### Crystals that contain oxygen: computed volume per atom, effective electron mass and density

Here are 9 crystals that contain oxygen. For each one we give the volume per atom, effective electron mass and density, calculated with r2SCAN in VASP.

```
crystal     structure  volume per atom (Å³)  electron mass (mₑ)  density (g/cm³)
BaAl2SnO6       I-42m                10.938                0.32              6.2
TiGe2O6          C2/c                12.907                1.83              4.1
LuHf2TaO8         I-4                11.333                1.89             10.3
HfSnO4          P-4m2                11.170                0.31              8.9
TaPb2BiO6        Pmm2                16.907                0.57              8.8
AlIn3Cu4O8       P2/m                12.763                0.51              6.1
Sn4SeSO6          R3m                16.830                0.29              5.6
MgSb2O6       P-42_1m                11.512                0.25              5.8
MgTiO3            R3c                10.179                1.87              3.9
```

LuHf2TaO8 has the largest effective electron mass in the table, at 1.89 mₑ. MgSb2O6 has the smallest effective electron mass, at 0.25 mₑ. There is no clear link between the effective electron mass and the volume per atom here. The mean effective electron mass is 0.31 mₑ for the 3 crystals that contain tin. It is 1.15 mₑ for all the others.